**Overview of the calculated outward shift of the neighbours, defect formation energy and maximum shift of a host atom of point defects in crystals that contain silicon**

Calculations with PBE, carried out in GPAW, provided the outward shift of the neighbours, defect formation energy and maximum shift of a host atom of the 8 point defects in crystals that contain silicon given in the table.

\begin{tabular}{lrrrrr}
\hline
crystal & crystal structure & defect & mean outward shift of neighbours (Å) & defect formation energy (eV) & max. shift of a host atom (Å) \\
\hline
Si3Ge5 & P-42m & Si vacancy (site 1 of 2), −1\% biaxial strain in the (001) plane, cell of 31 atoms & -0.3 & 2.5 & 0.364 \\
SiC & P3m1 & Si vacancy (site 1 of 5), cell of 39 atoms & 0.3 & 6.8 & 0.312 \\
Si3Ge4Sn & P3m1 & Si vacancy (site 1 of 6), cell of 47 atoms & -0.3 & 2.3 & 0.307 \\
Si5SnC6 & P3m1 & Si-on-C antisite (site 5 of 6), cell of 36 atoms & 0.2 & 2.3 & 0.304 \\
Ge2SiN4 & R3m & Si vacancy (4-fold site), cell of 27 atoms & 0.2 & 9.3 & 0.210 \\
MoSi2 & P6\_222 & Mo vacancy, cell of 26 atoms & -0.1 & 1.6 & 0.117 \\
SiGe & Imm2 & Si-on-Ge antisite (next to 2 Ge and 2 Si), −1\% biaxial strain in the (001) plane, cell of 32 atoms & 0.0 & 0.1 & 0.048 \\
SiGe7 & P-42m & Ge-on-Si antisite, −1.5\% biaxial strain in the (001) plane, cell of 32 atoms & 0.0 & 0.1 & 0.045 \\
\hline
\end{tabular}

In general, a higher defect formation energy is accompanied by a larger maximum shift of a host atom. An exception to this trend is the Si vacancy in Ge2SiN4: its defect formation energy is higher than that of the Si vacancy in Si3Ge5 (9.3 eV vs 2.5 eV), yet its maximum shift of a host atom is smaller (0.210 Å vs 0.364 Å).